Mean nearest-neighbour distance, surface energy and density of states near the Fermi level across films that contain tungsten

The table lists the mean nearest-neighbour distance, surface energy and density of states near the Fermi level of 8 films that contain tungsten, all calculated with PBE in Quantum ESPRESSO.

| crystal | crystal structure | film | mean nearest-neighbour distance (Å) | surface energy (J/m²) | DOS within 0.2 eV of the Fermi level (states/eV per atom) |
|---|---|---|---|---|---|
| WMo(100) | Cmmm | 6.4 Å | 2.608 | 3.611 | 1.256 |
| NbW2Mo2(010) | Cm | 4.5 Å | 2.583 | 2.846 | 1.187 |
| ReW4(100) | C2/m | 6.5 Å | 2.617 | 3.636 | 1.133 |
| WMo3(110) | P4/mmm | 4.5 Å | 2.575 | 2.799 | 0.948 |
| NbW2(010) | Cmmm | 6.8 Å | 2.737 | 2.984 | 0.934 |
| Ta2WMo2(100) | C2/m | 13.1 Å | 2.664 | 2.951 | 0.753 |
| WSi2(001) | I4/mmm | 7.9 Å | 2.564 | 2.435 | 0.618 |
| VWO4(100) | Cmmm | 10.0 Å | 1.904 | 1.050 | 0.425 |

The surface energy ranges from 1.050 J/m² for VWO4(100) to 3.636 J/m² for ReW4(100). On the whole, the mean nearest-neighbour distance grows with the surface energy: where the surface energy is higher, the mean nearest-neighbour distance is mostly larger too. WMo(100) and Ta2WMo2(100) run against this trend: WMo(100) has the higher surface energy (3.611 J/m² against 2.951 J/m²), yet its mean nearest-neighbour distance is smaller, 2.608 Å against 2.664 Å.